**Calculated values of mean nearest-neighbour distance and surface energy for films that contain zirconium**

We calculated the mean nearest-neighbour distance and surface energy of 15 films that contain zirconium with SevenNet-0 in SevenNet 0.13.0. The table reports the results.

```
crystal,crystal structure,film,mean nearest-neighbour distance (Å),surface energy (J/m²)
BaZrS3(001),Pnma,13.9 Å,2.61,0.43
ZrTiO4(010),Pc,14.9 Å,1.93,0.93
ZrTa2Ga9(100),C2/m,6.9 Å,2.65,0.95
ZrTiInN(11-20),P-6m2,8.0 Å,2.31,1.42
ZrGe(100),Pnma,14.2 Å,2.72,1.78
Zr2Cu(001),I4/mmm,5.5 Å,2.77,1.83
ZrHfN(100),Cmmm,3.7 Å,2.21,1.88
Zr2SiGe(010),Pmn2_1,7.0 Å,2.67,1.91
ZrNbP(001),Pnma,16.5 Å,2.61,1.99
Li2ZrO3(010),C2/c,9.1 Å,1.98,2.07
ZrHf3N4(100),Imm2,7.9 Å,2.18,2.09
ZrWSi2(010),Pmc2_1,15.0 Å,2.56,2.15
Zr2TaGe2(100),P4/mbm,10.4 Å,2.70,2.19
ZrTi2N3(10-10),P-3m1,8.0 Å,2.05,2.22
ZrHfCN(11-20),R3m,8.1 Å,2.20,2.58
```

The mean nearest-neighbour distance ranges from 1.93 Å for ZrTiO4(010) to 2.77 Å for Zr2Cu(001). No clear trend links the mean nearest-neighbour distance to the surface energy here.